### Calculated work function and density of states near the Fermi level for films that contain niobium

The table lists work function and density of states near the Fermi level for 11 films that contain niobium. All values were calculated with PBE in VASP.

| crystal | crystal structure | film | work function (eV) | DOS within 0.2 eV of the Fermi level (states/eV per atom) |
|---|---|---|---|---|
| NbIr3(111) | Cu3Au type | 4.5 Å | 4.8 | 1.3 |
| Nb2W3(010) | Fmmm | 4.5 Å | 4.5 | 1.2 |
| NbWMo(001) | Cmcm | 11.4 Å | 4.5 | 0.8 |
| NbGa3(100) | I4/mmm | 7.7 Å | 4.4 | 0.6 |
| TiNbAl2Ru4(10-10) | R-3m | 5.0 Å | 4.2 | 0.8 |
| Nb5VN3(010) | Cm | 18.2 Å | 3.8 | 0.6 |
| Nb3Mo4(001) | C2/m | 14.2 Å | 3.6 | 0.8 |
| ScNbB2(100) | Pmn2_1 | 7.9 Å | 3.5 | 0.5 |
| NbNiSi(101) | P4_2/mmc | 9.9 Å | 3.4 | 1.0 |
| Sr2TiNbO6(100) | I4/m | 5.6 Å | 2.9 | 0.4 |
| ZrHfNbN3(010) | Imm2 | 6.8 Å | 2.4 | 0.4 |

Crystals with a larger work function mostly have a higher density of states near the Fermi level as well. NbGa3(100) and NbNiSi(101) go against the tendency. The work function is larger for NbGa3(100), at 4.4 eV against 3.4 eV. Its density of states near the Fermi level is still lower, at 0.6 states/eV per atom against 1.0 states/eV per atom.